Using the unnamed code at the rVV10 level, we computed the minimum optical phonon frequency, effective hole mass and effective electron mass of 13 crystals that contain tellurium. The table collects these results.

```json
[
  {"crystal": "Sc4GeTe7 (P-3m1)", "min. optical phonon at Γ (cm⁻¹)": 16.2, "hole mass (mₑ)": 0.40, "electron mass (mₑ)": 0.7},
  {"crystal": "ZnPbTe2 (P3m1)", "min. optical phonon at Γ (cm⁻¹)": 16.3, "hole mass (mₑ)": 0.38, "electron mass (mₑ)": 0.3},
  {"crystal": "ZnPbTe2 (P6_3mc)", "min. optical phonon at Γ (cm⁻¹)": 17.3, "hole mass (mₑ)": 0.86, "electron mass (mₑ)": 0.2},
  {"crystal": "Ge4TeSe2S (Pm)", "min. optical phonon at Γ (cm⁻¹)": 22.5, "hole mass (mₑ)": 0.48, "electron mass (mₑ)": 0.2},
  {"crystal": "MoTe2 (P6_3/mmc)", "min. optical phonon at Γ (cm⁻¹)": 22.8, "hole mass (mₑ)": 1.42, "electron mass (mₑ)": 0.5},
  {"crystal": "MoTeSe (P-6m2)", "min. optical phonon at Γ (cm⁻¹)": 23.5, "hole mass (mₑ)": 1.03, "electron mass (mₑ)": 0.7},
  {"crystal": "MoTeSe (P6_3mc)", "min. optical phonon at Γ (cm⁻¹)": 23.6, "hole mass (mₑ)": 1.14, "electron mass (mₑ)": 0.6},
  {"crystal": "Ge7SnTe8 (Cm)", "min. optical phonon at Γ (cm⁻¹)": 25.7, "hole mass (mₑ)": 1.65, "electron mass (mₑ)": 0.3},
  {"crystal": "ScInTe3 (Cmc2_1)", "min. optical phonon at Γ (cm⁻¹)": 31.0, "hole mass (mₑ)": 0.34, "electron mass (mₑ)": 0.4},
  {"crystal": "GeSb2Te3Se (R3m)", "min. optical phonon at Γ (cm⁻¹)": 37.2, "hole mass (mₑ)": 0.18, "electron mass (mₑ)": 0.1},
  {"crystal": "BiSbTeSe2 (R3m)", "min. optical phonon at Γ (cm⁻¹)": 45.5, "hole mass (mₑ)": 0.15, "electron mass (mₑ)": 0.1},
  {"crystal": "Sc2TeSe2 (R3m)", "min. optical phonon at Γ (cm⁻¹)": 55.9, "hole mass (mₑ)": 0.41, "electron mass (mₑ)": 0.5},
  {"crystal": "WMoTe2S2 (Cm)", "min. optical phonon at Γ (cm⁻¹)": 89.4, "hole mass (mₑ)": 1.82, "electron mass (mₑ)": 0.5}
]
```

For these crystals, the effective electron mass and the minimum optical phonon frequency appear to vary independently of each other. No crystal in the table exceeds WMoTe2S2 in minimum optical phonon frequency (89.4 cm⁻¹), and none falls below Sc4GeTe7 (16.2 cm⁻¹).